### Lattice parameter a and bulk modulus of crystals with the cubic perovskite structure

Below are the lattice parameter a and bulk modulus of 15 crystals with the cubic perovskite structure. None of these values is measured: each was calculated with r2SCAN, using GPAW 26.7.0.

```
crystal	a (Å)	bulk modulus (GPa)
CsPbI3	6.35	17
RbPbI3	6.33	17
TlPbI3	6.28	18
CsSnI3	6.24	18
CsCdI3	5.98	22
CsPbBr3	5.94	21
CsGeI3	5.93	21
KPbBr3	5.91	21
CsSnBr3	5.84	22
KPbCl3	5.64	25
CsSnCl3	5.57	26
CsGeBr3	5.55	26
CsCdBr3	5.54	29
CsHgCl3	5.33	34
CsGeCl3	5.25	32
```

- The bulk modulus decreases steadily along the series CsGeI3 21 GPa, CsSnI3 18 GPa, CsPbI3 17 GPa, in which a single element is replaced by the next one down its group.
- The lattice parameter a and the bulk modulus broadly move in opposite directions. A crystal with a larger lattice parameter a will usually have a lower bulk modulus, though not always.
- CsCdI3 and KPbBr3 go against this tendency. The lattice parameter a is larger for CsCdI3 (5.98 Å) than for KPbBr3 (5.91 Å), whereas the bulk modulus of CsCdI3, 22 GPa, is higher than that of KPbBr3, 21 GPa.
- For the 4 crystals that contain chlorine, the mean bulk modulus comes to 29 GPa. For all other crystals it is 21 GPa.